The table below lists the volume per atom, minimum direct gap, minimum optical phonon frequency and maximum zone-centre phonon frequency without LO shift of 10 crystals that contain yttrium, as calculated with PBEsol in the unnamed plane-wave code.

| crystal | structure | volume per atom (Å³) | minimum direct gap (eV) | min. optical phonon at Γ (cm⁻¹) | max. phonon at Γ, no LO shift (cm⁻¹) |
|---|---|---|---|---|---|
| Na3Y3Se5S | Cm | 24.448 | 2.3 | 81 | 240.91 |
| YCuO2 | R-3m | 15.051 | 2.6 | 123 | 675.45 |
| Y3Sc2InN6 | C2/m | 13.039 | 0.6 | -49 | 587.83 |
| YGa2N3 | P2_1/m | 12.815 | 1.2 | -88 | 741.40 |
| YNbO4 | I4_1/a | 12.129 | 4.0 | 102 | 784.92 |
| YTaO4 | P2_1 | 11.712 | 3.3 | 121 | 782.28 |
| Y2CdSiO6 | R-3 | 11.557 | 4.0 | 124 | 717.03 |
| YAlGa2O6 | Cm | 11.523 | 3.0 | 76 | 721.25 |
| YScAl2O6 | P-3m1 | 10.981 | 4.2 | 121 | 812.98 |
| LaYAl2O6 | P4/mmm | 10.331 | 3.5 | -79 | 795.31 |

At the upper end of the range of volumes per atom stands Na3Y3Se5S with 24.448 Å³, and at the lower end LaYAl2O6 with 10.331 Å³. A higher maximum zone-centre phonon frequency without LO shift is usually accompanied by a smaller volume per atom in this table.

An exception is YNbO4 compared with YAlGa2O6. Its maximum zone-centre phonon frequency without LO shift is higher: 784.92 cm⁻¹ versus 721.25 cm⁻¹. Its volume per atom is larger: 12.129 Å³ versus 11.523 Å³. A mean volume per atom of 11.898 Å³ is found for the 7 entries that contain oxygen, against 16.767 Å³ for the rest of the table. By the usual convention, the table reports imaginary phonon frequencies as negative values, so any negative entry marks the structure as unstable in this form. Such calculations leave open whether every crystal listed can be made. Some exist only on paper.